# Point defects in crystals that contain zinc and their change in volume per atom and substitution energy

This table holds calculated values for 13 point defects in crystals that contain zinc. It gives their change in volume per atom and substitution energy. PET-MAD-S 1.6 in UPET was used.

\begin{tabular}{lrrrr}
\hline
crystal & crystal structure & defect & change in volume (\%) & substitution energy (eV) \\
\hline
ZnAu2SnTe4 & I-42m & Bi-doped, cell of 32 atoms & 1.156 & 0.6 \\
ZnSiN2 & R3m & Ga-doped, −1.6\% biaxial strain in the (0001) plane, cell of 28 atoms & 0.465 & 1.3 \\
ZrZn2 & cubic Laves & Y-doped, cell of 24 atoms & 1.380 & 0.2 \\
ZnCdTeSe & Cm & Cu-doped, cell of 24 atoms & -1.267 & 1.2 \\
MgZn2O3 & I-4m2 & Y-doped, −2.4\% biaxial strain in the (001) plane, cell of 30 atoms & 1.667 & -1.0 \\
ZnAl2O4 & spinel & Ge-doped, cell of 28 atoms & 1.313 & 5.6 \\
ZnS & R3m & As-doped, cell of 30 atoms & 1.203 & 2.6 \\
ZnGeAs2 & I-42d & Ga-doped, cell of 40 atoms & -0.197 & -0.5 \\
ZnCdO2 & R-3m & In-doped, cell of 28 atoms & 0.295 & -1.1 \\
ZnSe & Imm2 & Cl-doped, −0.75\% biaxial strain in the (110) plane, cell of 32 atoms & 0.183 & 0.2 \\
Mg2ZnCdO4 & Cm & In-doped, cell of 32 atoms & 0.346 & -0.2 \\
ZnGeAsP & R3m & Ga-doped, cell of 28 atoms & 0.647 & -0.3 \\
Mg2Zn2SiGeS8 & C2/m & Li-doped, cell of 28 atoms & -0.139 & 0.0 \\
\hline
\end{tabular}

The largest value of the substitution energy is 5.6 eV, for Ge-doped ZnAl2O4. The smallest is -1.1 eV, for In-doped ZnCdO2. The change in volume per atom and the substitution energy show no clear relation in this table.